For 13 crystals that contain sulfur, the formation energy and volume per atom were calculated with rVV10 in VASP 6.6.1 and are given in the table.

| crystal | formation energy (eV/atom) | volume per atom (Å³) |
|---|---|---|
| H3C4S (P2_1/c) | -0.0201 | 11.244 |
| Hg2SeS (Amm2) | 0.0435 | 25.135 |
| ZrVS4 (P-3m1) | -1.2596 | 20.504 |
| Na2C2SN2O (Pm) | -0.7311 | 16.633 |
| GeSnS2 (P4/mmm) | -0.4612 | 23.398 |
| GeSnS2 (Pmn2_1) | -0.5098 | 24.025 |
| GaNiS2Br2 (Pmm2) | -0.6217 | 22.097 |
| Mo4TeS7 (P3m1) | -0.8314 | 19.389 |
| Zr3Se2S4 (P-3m1) | -1.5639 | 24.084 |
| CrCo2S4 (P-42m) | -0.5661 | 18.980 |
| ZrWTe2S2 (P3m1) | -0.6775 | 24.613 |
| WSnTeS3 (P2_1/m) | -0.3119 | 24.348 |
| CrGa2S4 (P-3m1) | -0.7126 | 20.814 |

- A formation energy of 0.0435 eV/atom is calculated for Hg2SeS, the highest value in the table. The lowest, -1.5639 eV/atom, belongs to Zr3Se2S4.
- For these crystals, the volume per atom shows no clear dependence on the formation energy.
- A mean formation energy of -1.1670 eV/atom is found for the 3 crystals that contain zirconium, compared with -0.4722 eV/atom for the rest.